Each row holds one of 8 films with (010) faces, together with its ionisation energy, minimum direct gap and surface energy. The values come from PBEsol calculations run in Quantum ESPRESSO.

```
crystal        crystal structure    film  ionisation energy (eV)  minimum direct gap (eV)  surface energy (J/m²)
PbF2(010)                   Pnma   3.9 Å                     6.9                     4.52                   0.22
ZnCl2(010)                Pna2_1   7.8 Å                     7.5                     3.72                   0.27
Mg3Zn2O5(010)               Immm   4.2 Å                     5.2                     2.38                   0.89
CaC2(010)                   C2/c   6.1 Å                     4.9                     1.66                   0.96
ZrS2(010)                 P2_1/c  12.7 Å                     4.1                     1.00                   1.06
AlGaPN(010)                   Cm   7.0 Å                     4.9                     0.97                   0.84
Ga4SbAs3(010)                 Cm   6.1 Å                     5.2                     0.66                   0.57
Ge3SnTe4(010)                 Cm   4.2 Å                     4.4                     0.45                   0.28
```

Across the table, a lower ionisation energy is mostly found in crystals whose surface energy is higher. One exception is Mg3Zn2O5(010): its surface energy is higher than that of Ge3SnTe4(010) (0.89 J/m² against 0.28 J/m²), yet its ionisation energy is higher, at 5.2 eV against 4.4 eV. Of all entries, ZrS2(010) has the highest surface energy (1.06 J/m²) and PbF2(010) the lowest (0.22 J/m²).